**Computed density and band gap across crystals of space group R-3c**

None of the values below were measured. The density and band gap of these 7 crystals of space group R-3c were calculated with PBEsol in Quantum ESPRESSO. No calculation was needed for the mean atomic mass, which the formula determines.

| crystal | density (g/cm³) | band gap (eV) | mean atomic mass (u) |
|---|---|---|---|
| Al5Ni | 3.652 | 0.0 | 32 |
| Au2I3 | 8.568 | 0.0 | 155 |
| LaFeO3 | 7.177 | 0.0 | 49 |
| ZrPb4O6 | 9.451 | 1.5 | 92 |
| Na2Sb4O11 | 5.769 | 0.9 | 42 |
| AlInSe3 | 5.591 | 0.0 | 76 |
| HgPbO3 | 10.771 | 0.0 | 91 |

Looking at density alone, HgPbO3 leads with 10.771 g/cm³, and Al5Ni trails with 3.652 g/cm³. Where the density is higher, the mean atomic mass is mostly higher too. Not every pair fits. With a density of 10.771 g/cm³, HgPbO3 is ahead of Au2I3 at 8.568 g/cm³, but its mean atomic mass of 91 u is lower than the 155 u of Au2I3. Roomier packing explains it. In Au2I3 the volume per atom is 30.0 Å³, while in HgPbO3 it is 14.1 Å³, so Au2I3 ends up less dense despite its heavier atoms. Among the 4 crystals that contain oxygen, the mean density is 8.292 g/cm³. For all the others it is 5.937 g/cm³.